### Calculated values of lattice parameter a and elastic constant C33 across crystals of space group P-3m1 that contain selenium

This data set lists the lattice parameter a and elastic constant C33 of 10 crystals of space group P-3m1 that contain selenium, all calculated with PBE+D3(BJ) in GPAW 26.7.0.

| crystal | a (Å) | C33 (GPa) |
|---|---|---|
| ReSeS | 3.142 | 69.40 |
| ZrTiSe4 | 3.612 | 60.74 |
| PtSeS | 3.676 | 49.72 |
| TaSnSe4 | 3.586 | 47.43 |
| ZrSnSe4 | 3.781 | 40.25 |
| In2SeS | 3.945 | 40.23 |
| GaInSeS | 3.802 | 40.03 |
| HfSnSe4 | 3.772 | 39.27 |
| Ga2TeSe | 3.932 | 37.76 |
| GeSnSe4 | 3.766 | 30.35 |

Looking at the lattice parameter a and the elastic constant C33 side by side, one tends to fall as the other rises: a larger lattice parameter a mostly comes with a lower elastic constant C33. One departure from this trend is In2SeS: its lattice parameter a of 3.945 Å is larger than that of GeSnSe4 (3.766 Å), yet its elastic constant C33, 40.23 GPa, is higher than the 30.35 GPa of GeSnSe4. Among the crystals listed, the highest elastic constant C33 belongs to ReSeS (69.40 GPa) and the lowest elastic constant C33 to GeSnSe4 (30.35 GPa). Taken together, the 4 crystals in the table that contain tin reach a mean elastic constant C33 of 39.33 GPa, while the others average 49.65 GPa.